## Distance to the site's neighbours and change in volume per atom for a set of point defects in crystals that contain indium

The table lists the distance to the site's neighbours and change in volume per atom of 8 point defects in crystals that contain indium, calculated with MACE-MPA-0 in MACE 0.3.16.

| crystal | crystal structure | defect | mean distance to neighbours (Å) | change in volume (%) |
|---|---|---|---|---|
| In2FeS4 | spinel | 12.5% Co | 2.40 | -3.8 |
| InS | Pnnm | Mn-doped, cell of 32 atoms | 2.51 | -0.4 |
| Hf2InC | P6_3/mmc | Hg-doped, cell of 32 atoms | 3.22 | -0.3 |
| In2Ag2Se3S | C2 | Cd-doped, cell of 32 atoms | 2.66 | 0.1 |
| YSc2InN4 | Pmm2 | 6.25% C, +2% biaxial strain in the (001) plane | 2.36 | 0.2 |
| ZnAlInSe4 | I-4 | Cl-doped, cell of 35 atoms | 2.77 | 0.3 |
| InGaZnO4 | R3m | Fe-doped, cell of 28 atoms | 2.05 | 0.5 |
| GaInSb2 | P3m1 | 11.1% Pb | 2.98 | 1.7 |

GaInSb2 with 11.1% Pb has the largest change in volume per atom in the table, 1.7 %. In2FeS4 with 12.5% Co has the smallest change in volume per atom, -3.8 %. The change in volume per atom gives no clear guide to the distance to the site's neighbours here. Split the table: 3 crystals contain sulfur, with a mean change in volume per atom of -1.4 %. The others average 0.5 %.